Below are 13 crystals of space group Fmm2. The columns give their density and volume per atom. These values come from PBE calculations in VASP. The mean atomic mass does not come from the calculations. The formula fixes it.

```
crystal	density (g/cm³)	mean atomic mass (u)	volume per atom (Å³)
ScAl7N8	3.45	21.6	10.4
Ni3Si	7.70	51.0	11.0
Rh3Os5	18.44	157.5	14.2
RuSi6	4.30	38.5	14.9
Au7Pt9	19.72	195.9	16.5
BeCdO2	3.62	38.4	17.6
Mg3CdS4	3.48	39.2	18.7
Pt	16.84	195.1	19.2
ZnCd3Se2S2	4.93	78.1	26.3
SnPb3S4	6.71	108.6	26.9
GeSb2Te4	5.74	118.1	34.2
PbSe	4.06	143.1	58.5
I	3.54	126.9	59.6
```

Crystals with a higher density mostly have a higher mean atomic mass as well. This is a tendency, not a strict rule. Ni3Si and PbSe go against this tendency. Ni3Si has the higher density, 7.70 g/cm³ against 4.06 g/cm³. Yet its mean atomic mass is lower, 51.0 u against 143.1 u. The atoms of PbSe are heavier than those of Ni3Si. Yet PbSe is the less dense of the two. Its atoms take up more room, with 58.5 Å³ per atom against 11.0 Å³. Density is the mean atomic mass over the volume per atom. So the larger volume explains the result.